## Density and Debye temperature across a set of crystals that contain tin

Calculated with PBE in VASP 6.6.1, the density and Debye temperature of 10 crystals that contain tin are collected in the table below. From the formula alone follows the mean atomic mass, which is therefore not a calculated quantity.

```
crystal       structure  mean atomic mass (u)  density (g/cm³)  elastic Debye temperature (K)
Yb3SnO            Pm-3m                 130.8            10.12                            272
LaPd2Sn          P4/mmm                 117.6             8.94                            169
Sn2TeSe            R-3m                 111.0             6.10                            228
Sn5C3             P-43m                  78.7             6.26                            287
ZnAg2SnO4          C2/m                  58.0             6.84                            300
Mg2Sn      antifluorite                  55.8             3.52                            300
MgSnN2              R3m                  42.8             4.91                            454
GeSnO4            F-43m                  42.6             2.81                            295
Si7Sn             P-4m2                  39.4             2.96                            501
TiSnP2N6           Imm2                  31.3             3.81                            556
```

The Debye temperature and the mean atomic mass tend to move in opposite directions: crystals with a higher Debye temperature mostly show a lower mean atomic mass. With a Debye temperature of 300 K, ZnAg2SnO4 exceeds GeSnO4 (295 K) in this respect, yet the mean atomic mass of ZnAg2SnO4, 58.0 u, is higher than that of GeSnO4, 42.6 u. At 556 K, the Debye temperature of TiSnP2N6 is the highest in the set. That of LaPd2Sn, 169 K, is the lowest.